For 9 crystals that contain magnesium, the table gives band gap and volume per atom. The values come from LDA calculations that I run in the unnamed code. The mean atomic mass is taken from the formula, not from the calculations.

| crystal | structure | band gap (eV) | volume per atom (Å³) | mean atomic mass (u) |
|---|---|---|---|---|
| Mg2Sn | Fm-3m | 0.0 | 24.7 | 55.8 |
| MgO2 | Pa-3 | 4.1 | 9.1 | 18.8 |
| MgO | P6_3/mmc | 3.5 | 10.7 | 20.2 |
| MgO2 | I4/mcm | 3.0 | 8.3 | 18.8 |
| Ca3Mg | P-6m2 | 0.0 | 34.3 | 36.1 |
| MgO | rock salt | 5.0 | 9.0 | 20.2 |
| CaMg | P4/mmm | 0.0 | 28.7 | 32.2 |
| CaMg | R-3m | 0.0 | 30.2 | 32.2 |
| LaMg2 | cubic Laves | 0.0 | 26.2 | 62.5 |

As a rule, though not a strict one, a crystal with a larger band gap has a smaller volume per atom. Against this tendency, MgO2 (Pa-3) has a larger band gap than MgO2 (I4/mcm) (4.1 eV against 3.0 eV) and yet a larger volume per atom (9.1 Å³ against 8.3 Å³). The volume per atom is largest for Ca3Mg, at 34.3 Å³, and smallest for MgO2 (I4/mcm), at 8.3 Å³.